## Density and volume per atom for crystals that contain indium

This table collects calculated density and volume per atom for 16 crystals that contain indium, obtained with PET-OMat-S as implemented in UPET. Unlike the other columns, the mean atomic mass follows from the formula alone and was not calculated.

```
crystal              density (g/cm³)  volume per atom (Å³)  mean atomic mass (u)
InS (NiAs type)                 5.19                 23.48                  73.4
In4Sb3P (Pmm2)                  5.26                 33.75                 106.9
Ga2In2Sb3P (Amm2)               5.18                 30.68                  95.7
Mn3In2Co6Sb (P-3m1)             9.01                 13.36                  72.5
Ga3InS6 (R3)                    4.33                 19.78                  51.6
MnIn2FeO6 (P-6m2)               5.92                 12.24                  43.6
InAuO2 (P6_3/mmc)               9.27                 15.40                  85.9
YAl2InN4 (Pmmm)                 5.62                 11.58                  39.2
In4As3P (Cm)                    5.14                 28.85                  89.4
Sc2TiInO6 (R3)                  4.82                 12.02                  34.9
In4PN3 (P-43m)                  6.01                 18.39                  66.5
ScAl2Ga2InN6 (Cm)               4.83                 12.51                  36.4
In2S3 (R-3c)                    4.72                 22.93                  65.2
Li2La2GaIn11 (Fmm2)             6.68                 25.22                 101.5
In4Sb3As (P-43m)                5.37                 34.75                 112.4
Al2In3As5 (R3m)                 4.74                 27.08                  77.3
```

Crystals with a larger volume per atom mostly have a higher mean atomic mass as well. This does not hold for Ga3InS6 and Mn3In2Co6Sb. The volume per atom of Ga3InS6 is larger (19.78 Å³ against 13.36 Å³), while its mean atomic mass is lower (51.6 u against 72.5 u).

At 34.75 Å³, the volume per atom of In4Sb3As is the largest in the table, while YAl2InN4 has the smallest, 11.58 Å³. A mean volume per atom of 30.23 Å³ holds for the 3 crystals that contain arsenic, against 19.33 Å³ for all others.